## Crystals that contain antimony: mean nearest-neighbour distance, formation energy and density

For this exercise, 19 crystals that contain antimony were calculated with LAK in VASP 6.6.1, and the table gives their mean nearest-neighbour distance, formation energy and density.

| crystal | structure | mean nearest-neighbour distance (Å) | formation energy (eV/atom) | density (g/cm³) |
|---|---|---|---|---|
| TaPbSbO6 | F-43m | 2.071 | −2.21 | 8.1 |
| BaTaSbO6 | F-43m | 2.087 | −2.67 | 7.0 |
| PdSb | zinc blende | 2.650 | −0.09 | 6.6 |
| NbIn2SbO8 | P2 | 1.991 | −2.24 | 6.4 |
| InBSbAs | R3m | 2.309 | 0.10 | 5.5 |
| SbO2 | I4_1/amd | 2.136 | −1.32 | 5.5 |
| ScSbO4 | Cmmm | 2.002 | −2.69 | 5.3 |
| In2SbP | R3m | 2.673 | −0.33 | 5.0 |
| AlGaIn2Sb3As | Amm2 | 2.678 | −0.31 | 5.0 |
| Y3Sc3FeSbP | Pm | 2.839 | −0.50 | 4.8 |
| AlGaSbAs | P3m1 | 2.554 | −0.32 | 4.5 |
| GeSb2S4 | I-4m2 | 2.741 | −0.10 | 4.3 |
| AlSbAs2 | P-4m2 | 2.591 | 0.01 | 4.3 |
| Al3InSbAs3 | Ima2 | 2.546 | −0.43 | 4.2 |
| Al4GaSb4As | Cm | 2.627 | −0.29 | 4.2 |
| Al4Sb3As | P-43m | 2.604 | −0.30 | 3.9 |
| Al3Sb2As | P3m1 | 2.596 | −0.31 | 3.9 |
| B3SbO6 | C2 | 1.434 | −2.35 | 3.7 |
| Al3SbAsP | P3m1 | 2.474 | −0.45 | 3.4 |

The highest density in the table is that of TaPbSbO6, at 8.1 g/cm³. At the other end stands Al3SbAsP, with 3.4 g/cm³. Knowing the formation energy of a crystal here tells us little about its density. If we separate the 8 crystals that contain aluminium from the rest, the mean density is 4.2 g/cm³ for the first group and 5.7 g/cm³ for the second.